Computed formation energy, volume per atom, band gap and density for crystals that contain potassium

This table covers 12 crystals that contain potassium. The formation energy, volume per atom, band gap and density shown for each were computed with WC, and the runs were done in Quantum ESPRESSO.

| crystal | formation energy (eV/atom) | volume per atom (Å³) | band gap (eV) | density (g/cm³) |
|---|---|---|---|---|
| CsK2Bi (Heusler) | −0.403 | 41.3 | 0.5 | 4.222 |
| CsK2Sb (Heusler) | −0.426 | 39.1 | 1.1 | 3.531 |
| KBr (rock salt) | −1.848 | 35.6 | 4.4 | 2.779 |
| KAgBr2 (P4/mmm) | −1.002 | 27.9 | 0.9 | 4.570 |
| KGaIn2 (F-43m) | 0.019 | 25.5 | 0.0 | 5.502 |
| KGaHg2 (F-43m) | −0.016 | 24.7 | 0.0 | 8.557 |
| KLiZnS2 (I-4m2) | −1.155 | 20.1 | 2.5 | 2.895 |
| K2BaGeO4 (I-4) | −1.991 | 20.1 | 2.9 | 3.643 |
| K2GePbO4 (C2) | −1.579 | 17.5 | 2.8 | 5.009 |
| K2GaAgF6 (Fm-3m) | −2.381 | 15.5 | 2.0 | 3.955 |
| KNb4O5F (P4/mmm) | −2.400 | 13.1 | 0.0 | 5.894 |
| K2TaNbO6 (Fm-3m) | −2.659 | 12.7 | 1.8 | 5.875 |

If we split the table, the 3 crystals that contain gallium come to a mean band gap of 0.7 eV, compared with 1.9 eV for the remaining ones. Crystals with a larger band gap mostly have a lower density, though the trend is not strict. Compare K2GePbO4 and CsK2Sb. The band gap is larger for K2GePbO4 (2.8 eV against 1.1 eV), but the density of K2GePbO4 is higher (5.009 g/cm³ against 3.531 g/cm³), contrary to the trend.

WC tends to underestimate band gaps compared with measurements.